**A computational survey of minimum optical phonon frequencies in crystals that contain gallium**

Using UPET 0.3.1 at the PET-MAD-S 1.6 level, I obtained the minimum optical phonon frequencies for 16 crystals that contain gallium, as tabulated below. I list the mean atomic mass for reference. It follows from the chemical formula rather than from the calculations.

```
crystal	structure	min. optical phonon at Γ (cm⁻¹)	mean atomic mass (u)
ScAl2GaN4	P2/m	154	28
ScGa2Au	Heusler	96	95
Zr3Nb3Ga2	Pmm2	81	86
GaIr2Sb	P-6m2	77	144
Ga5Sb4P	I-4	77	87
ScGaIn2N4	P3m1	67	50
Li2Ga4PtRh	R-3m	61	74
Al2Ga3Sb3N2	Imm2	58	66
Ga2InSb3As2P4	P1	55	74
Al4GaSbAs4	R3m	43	60
GaInSb2	Cm	39	107
Ga2In4Sb3As3	Cm	38	99
GaIn2Sb2As	Pm	36	103
Ga2In2P3F3	R3	31	52
Ga5InAs2N4	P3m1	27	56
YGa2BN4	P3m1	-156	37
```

Sorting the crystals by minimum optical phonon frequency reveals no clear pattern in the mean atomic mass.

Negative entries in the table denote imaginary phonon frequencies, and where I find one, the structure is not stable in this form.